## Effective hole mass and band gap in crystals of two elements

For 6 crystals of two elements, effective hole mass and band gap were calculated with GLLB-SC, using GPAW. The results are collected below. The geometries come from a prior relaxation with PBE. Mean atomic mass follows from the formula alone and is not a result of the calculations.

\begin{tabular}{lrrrr}
\hline
crystal & structure & mean atomic mass (u) & hole mass (mₑ) & band gap (eV) \\
\hline
HgSe & P3\_221 & 140 & 3.00 & 2.01 \\
Y2O3 & R-3c & 45 & 2.55 & 8.12 \\
CO2 & P4\_12\_12 & 15 & 1.66 & 10.39 \\
Li3Bi & P6\_3/mmc & 57 & 0.30 & 1.23 \\
Si2Ge & I-4m2 & 43 & 0.19 & 0.98 \\
SiGe & zinc blende & 50 & 0.15 & 1.03 \\
\hline
\end{tabular}

The largest band gap belongs to CO2 with 10.39 eV, the smallest band gap to Si2Ge with 0.98 eV. Crystals with larger effective hole masses mostly have larger band gaps as well. The trend does not always hold. HgSe has a larger effective hole mass than CO2 (3.00 mₑ against 1.66 mₑ), yet its band gap is smaller: 2.01 eV compared with 10.39 eV.